### Computed mean nearest-neighbour distance, formation energy and density, crystals of space group P4/mmm

Below are 11 crystals of space group P4/mmm with their mean nearest-neighbour distance, formation energy and density, all calculated with MACE-MPA-0 using MACE 0.3.16.

| crystal | mean nearest-neighbour distance (Å) | formation energy (eV/atom) | density (g/cm³) |
|---|---|---|---|
| Ge2SnSe3 | 2.84 | -0.269 | 5.7 |
| Nb2CrFe | 2.67 | -0.022 | 8.3 |
| TiAlNi6 | 2.53 | -0.470 | 7.7 |
| MnAlCo2 | 2.47 | -0.344 | 7.1 |
| ZrRuPb2O6 | 2.19 | -1.799 | 8.3 |
| NbInPb2O6 | 2.19 | -1.837 | 8.3 |
| Sr3Ti2SnO9 | 2.14 | -2.967 | 5.4 |
| HfTi2MoN4 | 2.11 | -1.411 | 8.5 |
| LaTi2CuO6 | 2.10 | -2.780 | 5.5 |
| Ti3GeO8 | 2.08 | -2.514 | 5.1 |
| Ca3BN3 | 1.92 | -1.137 | 2.8 |

At 2.84 Å, the mean nearest-neighbour distance of Ge2SnSe3 is the largest. At 1.92 Å, that of Ca3BN3 is the smallest. Crystals with a higher formation energy mostly have a larger mean nearest-neighbour distance. An exception: Ca3BN3 has a higher formation energy than Sr3Ti2SnO9 (-1.137 eV/atom against -2.967 eV/atom), and still its mean nearest-neighbour distance of 1.92 Å is smaller than that of Sr3Ti2SnO9, 2.14 Å.